# Calculated density of states near the Fermi level, maximum shift of a host atom, maximum atomic spin moment and outward shift of the neighbours for point defects in crystals that contain iron

The values in the following table are density of states near the Fermi level, maximum shift of a host atom, maximum atomic spin moment and outward shift of the neighbours for 8 point defects in crystals that contain iron, all computed with PBEsol in the unnamed code.

```json
[
  {"crystal": "GaFe3Ge2", "crystal structure": "P6/mmm", "defect": "Ge vacancy, cell of 35 atoms", "DOS within 0.4 eV of the Fermi level (states/eV per atom)": 0.6, "max. shift of a host atom (Å)": 0.14, "max. spin moment of an atom (μB)": 1.752, "mean outward shift of neighbours (Å)": 0.0},
  {"crystal": "Fe3Ag", "crystal structure": "Cu3Au type", "defect": "Fe vacancy, cell of 31 atoms", "DOS within 0.4 eV of the Fermi level (states/eV per atom)": 1.0, "max. shift of a host atom (Å)": 0.17, "max. spin moment of an atom (μB)": 2.670, "mean outward shift of neighbours (Å)": 0.0},
  {"crystal": "KFeF3", "crystal structure": "I4/mcm", "defect": "K vacancy, cell of 29 atoms", "DOS within 0.4 eV of the Fermi level (states/eV per atom)": 0.6, "max. shift of a host atom (Å)": 0.12, "max. spin moment of an atom (μB)": 3.489, "mean outward shift of neighbours (Å)": 0.1},
  {"crystal": "KFe2As2", "crystal structure": "I4/mmm", "defect": "As-on-Fe antisite, cell of 25 atoms", "DOS within 0.4 eV of the Fermi level (states/eV per atom)": 0.7, "max. shift of a host atom (Å)": 0.34, "max. spin moment of an atom (μB)": 1.542, "mean outward shift of neighbours (Å)": 0.1},
  {"crystal": "Fe3P", "crystal structure": "I-4", "defect": "P-on-Fe antisite (next to 12 Fe and 2 P), cell of 32 atoms", "DOS within 0.4 eV of the Fermi level (states/eV per atom)": 1.0, "max. shift of a host atom (Å)": 0.18, "max. spin moment of an atom (μB)": 2.105, "mean outward shift of neighbours (Å)": 0.0},
  {"crystal": "Fe2O3", "crystal structure": "R-3c", "defect": "O vacancy, cell of 39 atoms", "DOS within 0.4 eV of the Fermi level (states/eV per atom)": 0.8, "max. shift of a host atom (Å)": 0.11, "max. spin moment of an atom (μB)": 1.799, "mean outward shift of neighbours (Å)": -0.1},
  {"crystal": "LuFe2", "crystal structure": "cubic Laves", "defect": "Lu-on-Fe antisite, cell of 24 atoms", "DOS within 0.4 eV of the Fermi level (states/eV per atom)": 0.9, "max. shift of a host atom (Å)": 0.11, "max. spin moment of an atom (μB)": 1.662, "mean outward shift of neighbours (Å)": 0.1},
  {"crystal": "FeSb2", "crystal structure": "I4/mcm", "defect": "Sb-on-Fe antisite, cell of 24 atoms", "DOS within 0.4 eV of the Fermi level (states/eV per atom)": 0.8, "max. shift of a host atom (Å)": 0.21, "max. spin moment of an atom (μB)": 1.790, "mean outward shift of neighbours (Å)": 0.2}
]
```

Sorting by density of states near the Fermi level does not bring the outward shifts of the neighbours into any recognisable order.